## Crystals of two elements: bulk modulus, mean nearest-neighbour distance and density of states near the Fermi level

For 10 crystals of two elements, PBEsol calculations in VASP yield the bulk modulus, mean nearest-neighbour distance and density of states near the Fermi level shown in the table. Unlike the other columns, the mean atomic mass follows from the formula rather than from the calculations.

```
crystal   structure  bulk modulus (GPa)  mean nearest-neighbour distance (Å)  mean atomic mass (u)  DOS within 0.2 eV of the Fermi level (states/eV per atom)
Mg3P     Cu3Au type                  53                                 2.98                    26                                                        0.4
Al5Cu          C2/m                  95                                 2.75                    33                                                        0.4
NbS       rock salt                 180                                 2.50                    62                                                        0.9
Cu3Sb2        Pn-3m                  80                                 2.55                    87                                                        0.6
ScTe      rock salt                  71                                 2.90                    86                                                        0.7
FeF2       P4_2/mnm                 112                                 1.97                    31                                                        0.5
AuSn           R-3m                  71                                 2.83                   158                                                        0.4
Ru3W           Pmmm                 337                                 2.67                   122                                                        0.9
Li3Hg    Cu3Au type                  27                                 2.89                    55                                                        0.4
RhPb      CsCl type                 138                                 2.88                   155                                                        1.2
```

The bulk modulus and the mean nearest-neighbour distance mostly move in opposite directions across the table. One exception is Ru3W compared with FeF2. Its bulk modulus is higher (337 GPa against 112 GPa), while its mean nearest-neighbour distance is larger (2.67 Å against 1.97 Å).